Crystals that contain phosphorus: transverse speed of sound and estimated Vickers hardness

Here are transverse speed of sound and estimated Vickers hardness of 11 crystals that contain phosphorus. Every number comes from a PET-OMat-S calculation in UPET 0.3.1.

| crystal | structure | transverse speed of sound (km/s) | estimated Vickers hardness (GPa) |
|---|---|---|---|
| GaIn4Sb3P2 | R3m | 2.1 | 3.3 |
| In3SbP2 | P3m1 | 2.2 | 3.6 |
| In3As2P | Imm2 | 2.3 | 4.2 |
| AlIn2As2P | Imm2 | 2.6 | 4.6 |
| Al2In2SbAsP2 | Pmm2 | 2.7 | 4.7 |
| Al2Ga2SbAs2P | Aem2 | 3.0 | 5.6 |
| AlIn2P3 | P3m1 | 3.0 | 5.3 |
| Al2SbP | Pmm2 | 3.2 | 5.3 |
| Al4Ga4As3P5 | Cm | 3.5 | 6.7 |
| B2PN | Pmc2_1 | 8.2 | 32.0 |
| B4PN3 | P-43m | 8.7 | 37.7 |

- The highest transverse speed of sound in the table belongs to B4PN3 (8.7 km/s), the lowest to GaIn4Sb3P2 (2.1 km/s).
- As a rule, transverse speed of sound and estimated Vickers hardness go up together here: a higher transverse speed of sound mostly comes with a higher estimated Vickers hardness.
- Compare Al2SbP with Al2Ga2SbAs2P: transverse speed of sound 3.2 km/s against 3.0 km/s, so Al2SbP has the higher transverse speed of sound. Its estimated Vickers hardness, 5.3 GPa, is still lower than the 5.6 GPa of Al2Ga2SbAs2P.
- The 6 crystals that contain indium have a mean transverse speed of sound of 2.5 km/s, the rest a mean of 5.3 km/s.